This section reports calculated values of the mean nearest-neighbour distance and surface energy for 11 films with (0001) faces. All calculations were carried out in MACE at the MACE-MPA-0 level.

```
crystal	crystal structure	film	mean nearest-neighbour distance (Å)	surface energy (J/m²)
TiOF(0001)	R-3m	5.8 Å	2.0745	-0.24
CrSi2(0001)	P6_222	10.6 Å	2.4298	1.65
La2O3(0001)	P-3m1	12.4 Å	2.4331	0.66
Co(0001)	hcp	6.0 Å	2.4559	2.27
Cu3Sn(0001)	P6_3/mmc	4.3 Å	2.6159	0.78
Mn3Sn(0001)	P6_3/mmc	8.6 Å	2.6229	1.22
TaGe2(0001)	P6_222	11.3 Å	2.6780	1.47
Ti3Al(0001)	P6_3/mmc	4.6 Å	2.7209	1.75
LiZn3(0001)	P6_3/mmc	4.3 Å	2.7427	0.72
LuAl3(0001)	P6_3/mmc	9.2 Å	2.8424	1.12
Bi(0001)	R-3m	7.8 Å	3.0753	0.16
```

Comparing the columns for mean nearest-neighbour distance and surface energy reveals no consistent trend. Of all crystals listed, Co(0001) shows the highest surface energy (2.27 J/m²). At the other end of the range stands TiOF(0001), with -0.24 J/m².